The elastic constant C11 and Young's modulus of crystals that contain barium

In the table, 9 crystals that contain barium appear with their elastic constant C11 and Young's modulus. Each value was calculated with PBE+D3 in CP2K 2026.2.

```
crystal              C11 (GPa)  Young's modulus (GPa)
BaO (rock salt)         127.36                  96.07
Ba2Ag2AsP (P-6m2)       104.01                  76.07
Ba2O3 (I4_1md)           92.29                  64.47
Ba2Ag2BiP (P-6m2)        82.44                  54.64
Ba2S3 (I4_1md)           66.50                  37.71
BaHg (CsCl type)         39.93                  36.97
BaSb2 (P6/mmm)           65.08                  27.51
BaLi4Se2I2 (P4/mmm)      43.74                  26.30
BaLi2 (P6/mmm)           18.27                  15.28
```

At one end of the range stood BaO, with an elastic constant C11 of 127.36 GPa, the highest elastic constant C11 in the table. At the other end stood BaLi2, with 18.27 GPa. Crystals with a higher elastic constant C11 mostly had a higher Young's modulus as well, though the tendency was not strict. One exception was BaSb2. Its elastic constant C11 of 65.08 GPa was higher than the 39.93 GPa of BaHg, but its Young's modulus of 27.51 GPa was lower than the 36.97 GPa of BaHg. Calculations of this kind did not show whether all of these crystals can be made, and some of them exist only on paper.